Young's modulus, linear thermal expansion coefficient at 300 K and heat capacity at 300 K across crystals that contain hydrogen, as calculated

The Young's modulus, linear thermal expansion coefficient at 300 K and heat capacity at 300 K shown for these 18 crystals that contain hydrogen are calculated values, obtained with PET-OMAD-S in UPET.

| crystal | structure | Young's modulus (GPa) | linear thermal expansion at 300 K (×10⁻⁶/K) | isobaric heat capacity at 300 K (J/(K·mol of atoms)) |
|---|---|---|---|---|
| Hf3TiH8 | I4/mmm | 54 | 6.41 | 9.9 |
| NiH | rock salt | 275 | 7.76 | 15.4 |
| Na4HF3 | Pm-3m | 71 | 40.07 | 22.3 |
| KMgH3 | cubic perovskite | 74 | 16.06 | 14.8 |
| Sr4H4BrCl3 | I4mm | 61 | 21.79 | 19.1 |
| CaH2 | Pnma | 78 | 16.07 | 13.0 |
| Ba2RuH6 | Fm-3m | 52 | 16.78 | 13.4 |
| Na2HF | P4/mmm | 62 | 34.15 | 20.4 |
| ScH2 | fluorite | 145 | 7.25 | 10.1 |
| Ba3Al3Si2GeH3 | R3 | 88 | 13.91 | 19.0 |
| CaGeBH | P3m1 | 175 | 6.89 | 16.1 |
| InHO2 | Pmn2_1 | 172 | 7.43 | 15.5 |
| Ba2SrAl3Si3H3 | R3 | 90 | 14.50 | 18.8 |
| SrHBr | P4/nmm | 55 | 23.23 | 19.4 |
| BaSr2Al3Si3H3 | R3 | 92 | 14.89 | 18.7 |
| K4HF3 | Pm-3m | 39 | 41.46 | 23.6 |
| LuTi3H8 | Pm-3m | 95 | 8.83 | 9.8 |
| Ba2SrAl3Ge3H3 | R3 | 85 | 17.20 | 19.4 |

The highest heat capacity at 300 K in the table belongs to K4HF3, at 23.6 J/(K·mol of atoms), and the lowest heat capacity at 300 K to LuTi3H8, at 9.8 J/(K·mol of atoms). As a rule, though not without exceptions, the linear thermal expansion coefficient at 300 K is larger where the heat capacity at 300 K is higher. Ba3Al3Si2GeH3 and Ba2RuH6 do not fit the pattern. The heat capacity at 300 K of Ba3Al3Si2GeH3, 19.0 J/(K·mol of atoms), is higher than that of Ba2RuH6, 13.4 J/(K·mol of atoms), but its linear thermal expansion coefficient at 300 K is smaller: 13.91 ×10⁻⁶/K versus 16.78 ×10⁻⁶/K. Among the 3 crystals that contain fluorine, the mean heat capacity at 300 K is 22.1 J/(K·mol of atoms), compared with 15.5 J/(K·mol of atoms) among the others.